# Films that contain silicon: electron affinity, minimum direct gap and surface energy relative to the bulk and H2

This table lists the electron affinity, minimum direct gap and surface energy relative to the bulk and H2 of 8 films that contain silicon. We calculate all values with r2SCAN in VASP.

```
crystal	crystal structure	film	electron affinity (eV)	minimum direct gap (eV)	surface energy against bulk and H2 (J/m²)
SiC(110)	zinc blende	4.6 Å, H-capped	2.325	3.3	-0.04
Si5Ge(100)	Imm2	3.9 Å, H-capped	2.873	2.3	0.16
SiSn(010)	Imm2	3.7 Å, H-capped	3.243	1.9	0.19
Si2Ge3Sn(100)	Pmn2_1	8.1 Å, H-capped	3.314	1.4	0.23
Si3GeSn2(11-20)	P3m1	6.1 Å, H-capped	3.317	1.6	0.05
Si5Sn(11-20)	P3m1	8.0 Å, H-capped	3.422	1.4	0.07
Si3Sn(110)	C2/m	11.6 Å, H-capped	3.568	2.1	0.25
SiGe(10-10)	P6_3mc	13.6 Å, H-capped	3.639	0.8	0.21
```

In most cases, a crystal whose minimum direct gap is larger has a smaller electron affinity. Compare Si3Sn(110) with Si2Ge3Sn(100): Si3Sn(110) has a larger minimum direct gap (2.1 eV against 1.4 eV), and still its electron affinity is larger (3.568 eV against 3.314 eV). The mean electron affinity is 3.373 eV among the 5 crystals that contain tin and 2.946 eV among the others. SiGe(10-10) has the largest electron affinity in the table, at 3.639 eV, and SiC(110) has the smallest, at 2.325 eV.